**Data set: crystals of space group P4/mmm that contain selenium and their mean nearest-neighbour distance, Young's modulus and Debye temperature**

Below are 17 crystals of space group P4/mmm that contain selenium. Their mean nearest-neighbour distance, Young's modulus and Debye temperature were computed at the PBEsol level with VASP.

\begin{tabular}{lrrr}
\hline
crystal & mean nearest-neighbour distance (Å) & Young's modulus (GPa) & elastic Debye temperature (K) \\
\hline
NbSeF2 & 2.14 & 112 & 385.1 \\
Pt2SeS & 2.55 & 96 & 218.3 \\
LiAsSe2 & 2.63 & 89 & 322.1 \\
CaLi4Se2I2 & 2.64 & 29 & 204.7 \\
Ge2SeS & 2.73 & 121 & 374.7 \\
Ca2SeS & 2.88 & 93 & 386.7 \\
Cd4Te3Se & 2.89 & 63 & 203.7 \\
Sr2SeO & 2.90 & 92 & 325.3 \\
GePbSe2 & 2.93 & 90 & 252.0 \\
La2PSe & 2.99 & 112 & 300.9 \\
In2TeSe & 3.00 & 62 & 208.7 \\
SnPbSe2 & 3.02 & 76 & 222.4 \\
Ca2TeSe & 3.05 & 72 & 284.5 \\
Pb2TeSe & 3.14 & 70 & 192.7 \\
BaPbSe2 & 3.17 & 58 & 194.9 \\
Sr2TeSe & 3.21 & 62 & 234.1 \\
Ba2TeSe & 3.38 & 50 & 192.5 \\
\hline
\end{tabular}

Look at the column for the Young's modulus. Its largest entry, 121 GPa, is that of Ge2SeS. Its smallest entry, 29 GPa, is that of CaLi4Se2I2. A tendency appears when we sort by the Young's modulus. As the Young's modulus becomes higher, the Debye temperature mostly becomes higher. An exception to the trend: Pt2SeS has a higher Young's modulus than LiAsSe2 (96 GPa against 89 GPa), but a lower Debye temperature (218.3 K against 322.1 K). Next, compare Pb2TeSe with CaLi4Se2I2. This comparison also goes against the tendency. The Young's modulus is 70 GPa for Pb2TeSe and 29 GPa for CaLi4Se2I2, so the Young's modulus of Pb2TeSe is higher. The Debye temperature is 192.7 K for Pb2TeSe and 204.7 K for CaLi4Se2I2. Thus the Debye temperature of Pb2TeSe is lower than that of CaLi4Se2I2. Consider only the 3 crystals that contain sulfur. Their mean Young's modulus comes to 103 GPa. The remaining crystals give a mean of 74 GPa.